Surface energy and work function of films that contain silver: calculated values

This table holds calculated surface energy and work function for 12 films that contain silver. The calculations used LDA and were run in SIESTA.

```json
[
  {"crystal": "Ag3Au2(10-11)", "crystal structure": "R-3m", "film": "9.9 Å", "surface energy (J/m²)": 1.633, "work function (eV)": 4.8},
  {"crystal": "Ag3Pt(111)", "crystal structure": "Cu3Au type", "film": "9.3 Å", "surface energy (J/m²)": 1.514, "work function (eV)": 5.2},
  {"crystal": "Ti2Ag(110)", "crystal structure": "I4/mmm", "film": "8.1 Å", "surface energy (J/m²)": 2.308, "work function (eV)": 3.6},
  {"crystal": "InAg(11-20)", "crystal structure": "WC type", "film": "4.8 Å", "surface energy (J/m²)": 0.939, "work function (eV)": 4.4},
  {"crystal": "MgCdAg2(110)", "crystal structure": "Heusler", "film": "9.3 Å", "surface energy (J/m²)": 1.209, "work function (eV)": 4.3},
  {"crystal": "ZrAg(001)", "crystal structure": "P4/nmm", "film": "13.1 Å", "surface energy (J/m²)": 2.770, "work function (eV)": 3.3},
  {"crystal": "Ag3Sn(100)", "crystal structure": "Pmmn", "film": "4.8 Å", "surface energy (J/m²)": 1.066, "work function (eV)": 4.7},
  {"crystal": "InAgAu(11-20)", "crystal structure": "R3m", "film": "6.2 Å", "surface energy (J/m²)": 1.015, "work function (eV)": 4.5},
  {"crystal": "InNiAg(100)", "crystal structure": "I4mm", "film": "4.7 Å", "surface energy (J/m²)": 1.731, "work function (eV)": 4.3},
  {"crystal": "BaNiAgP2(100)", "crystal structure": "I-4m2", "film": "8.2 Å", "surface energy (J/m²)": 0.908, "work function (eV)": 3.7},
  {"crystal": "Cu2AgSn(010)", "crystal structure": "P2_1/m", "film": "8.7 Å", "surface energy (J/m²)": 1.255, "work function (eV)": 4.7},
  {"crystal": "InAg3(111)", "crystal structure": "Cu3Au type", "film": "7.2 Å", "surface energy (J/m²)": 1.086, "work function (eV)": 4.7}
]
```

In this table, the work function and the surface energy show no clear relation. The highest surface energy in the table belongs to ZrAg(001) (2.770 J/m²), the lowest to BaNiAgP2(100) (0.908 J/m²).